### Computed density and volume per atom of crystals that contain aluminium

The table contains 11 crystals that contain aluminium together with their density and volume per atom, which were calculated with PET-OMAD-S in UPET 0.3.1. Unlike the other columns, the mean atomic mass did not come from the calculations, since it follows from the formula alone.

```
crystal,structure,density (g/cm³),mean atomic mass (u),volume per atom (Å³)
AlAu,P2_1/m,10.941,111.98,16.99
Al2In3Sb5,Cm,5.175,100.72,32.32
InAlSb2,P3m1,5.044,96.33,31.71
AlAg2,Cmcm,8.383,80.91,16.03
Al2In2SbAs3,Amm2,4.856,78.77,26.93
Al2CuPt,P-3m1,8.138,78.15,15.95
AlSb,I4_1/amd,5.553,74.37,22.24
Sr5Al9,R-3m,3.295,48.64,24.51
LaAlO3,I4/mcm,6.473,42.78,10.97
Al2Ga3N5,Imm2,5.021,33.32,11.02
ScAl2N3,I-4m2,3.350,23.49,11.64
```

Crystals with a higher mean atomic mass tended to have a larger volume per atom as well. AlAu and Al2In2SbAs3 went against this. With 111.98 u, AlAu had a higher mean atomic mass than Al2In2SbAs3, which had 78.77 u. Even so, the volume per atom of AlAu, 16.99 Å³, was smaller than that of Al2In2SbAs3, 26.93 Å³. Al2In3Sb5 came out with the largest volume per atom, 32.32 Å³, and LaAlO3 with the smallest volume per atom, 10.97 Å³.